Table of Young's modulus, lattice parameter a and longitudinal speed of sound for crystals of space group P-43m

Calculated data: Young's modulus, lattice parameter a and longitudinal speed of sound of 8 crystals of space group P-43m. Method: PBEsol. Program: ABINIT.

| crystal | Young's modulus (GPa) | a (Å) | longitudinal speed of sound (km/s) |
|---|---|---|---|
| Cu3SbTe4 | 62 | 5.7607 | 3.497 |
| Al4Sb3As | 79 | 6.0384 | 4.889 |
| Hf3TiNi4Sn4 | 203 | 6.0074 | 4.992 |
| CaZn3O4 | 80 | 4.6858 | 5.801 |
| Ga3BP4 | 159 | 5.2148 | 6.785 |
| Al3BP4 | 146 | 5.2397 | 8.445 |
| GaB3P4 | 263 | 4.7687 | 9.101 |
| AlB3P4 | 245 | 4.7827 | 9.892 |

There is a tendency here. Crystals with a higher Young's modulus usually have a higher longitudinal speed of sound. An example that breaks the trend is Hf3TiNi4Sn4, whose Young's modulus of 203 GPa is higher than the 146 GPa of Al3BP4, but whose longitudinal speed of sound of 4.992 km/s is lower than the 8.445 km/s of Al3BP4.